Using SIESTA with LDA, I calculated the lattice parameter a and density of states near the Fermi level of 7 crystals of space group P6/mmm that contain gold, and these are the values.

\begin{tabular}{lrr}
\hline
crystal & a (Å) & DOS within 0.2 eV of the Fermi level (states/eV per atom) \\
\hline
NbAu2 & 4.5952 & 0.305 \\
Ni3AuSn2 & 5.1286 & 0.562 \\
SrAu5 & 5.5565 & 0.347 \\
KAu5 & 5.6256 & 0.194 \\
BaAu5 & 5.6841 & 0.424 \\
RbAu5 & 5.7066 & 0.196 \\
SrGa2Au3 & 5.8002 & 0.436 \\
\hline
\end{tabular}

Of all entries, SrGa2Au3 shows the largest lattice parameter a, at 5.8002 Å, while the smallest lattice parameter a belongs to NbAu2, at 4.5952 Å. In this table I see no clear relation between the lattice parameter a and the density of states near the Fermi level. For BaAu5 the lattice parameter a is 5.6841 Å and the density of states near the Fermi level 0.424 states/eV per atom. For RbAu5 the lattice parameter a is similar at 5.7066 Å, but the density of states near the Fermi level is clearly different at 0.196 states/eV per atom.